Below are 7 point defects in crystals that contain indium. Their gap between filled and empty levels and maximum atomic spin moment come from calculations with r2SCAN0 in VASP. The crystal structures were relaxed with PBEsol before these calculations.

```
crystal     crystal structure                                                                                       defect  gap between filled and empty levels (eV)  max. spin moment of an atom (μB)
InAlN2                   P3m1                                                   Al vacancy (site 1 of 2), cell of 31 atoms                                     1.494                              0.59
Al2In2PN3                  Pm  In vacancy (next to 2 N and 2 P), −2.4% biaxial strain in the (001) plane, cell of 31 atoms                                     2.121                              0.57
Cs2LiInCl4               P4mm                                                                   Te-doped, cell of 32 atoms                                     2.292                              0.49
ZnIn2Te4                  I-4                                                   In vacancy (site 2 of 2), cell of 34 atoms                                     1.945                              0.29
InAlSb2                  P3m1                                  In-on-Sb antisite (next to 1 Al and 3 In), cell of 36 atoms                                     1.163                              0.25
In6SbAs2P3               P31m                                                                    O-doped, cell of 36 atoms                                     0.571                              0.06
In4Sb3As                P-43m                                                                 As vacancy, cell of 31 atoms                                     0.639                              0.03
```

Crystals with a larger gap between filled and empty levels mostly have a larger maximum atomic spin moment as well. This is a trend, not a strict rule. An exception is Te-doped Cs2LiInCl4. Its gap between filled and empty levels is larger than that of the Al vacancy in InAlN2, at 2.292 eV against 1.494 eV. Its maximum atomic spin moment is smaller, though, at 0.49 μB against 0.59 μB.